Here we compare 12 crystals of space group Pnnm by their band gaps. The values are not measured but calculated, with HSE06 in VASP. The geometries were not relaxed with the method used here but beforehand with r2SCAN. Unlike the other columns, the mean atomic mass was not calculated but taken from the formula.

| crystal | mean atomic mass (u) | band gap (eV) |
|---|---|---|
| RuP2 | 54.34 | 1.06 |
| SiC | 20.05 | 1.16 |
| FeTe2 | 103.68 | 1.10 |
| SrCl2 | 52.84 | 6.76 |
| Cs2O | 93.94 | 2.05 |
| FeSe2 | 71.26 | 1.62 |
| OsP2 | 84.06 | 1.43 |
| AlS | 29.52 | 2.61 |
| MgNb2S4 | 48.34 | 0.94 |
| GaS | 50.89 | 2.66 |
| AlSe | 52.98 | 2.34 |
| FeS2 | 39.99 | 2.31 |

Ordering the crystals by mean atomic mass does not bring any evident order to their band gap. In the series FeS2 2.31 eV, FeSe2 1.62 eV, FeTe2 1.10 eV, only one element changes, moving down its group, and the band gap falls at each step.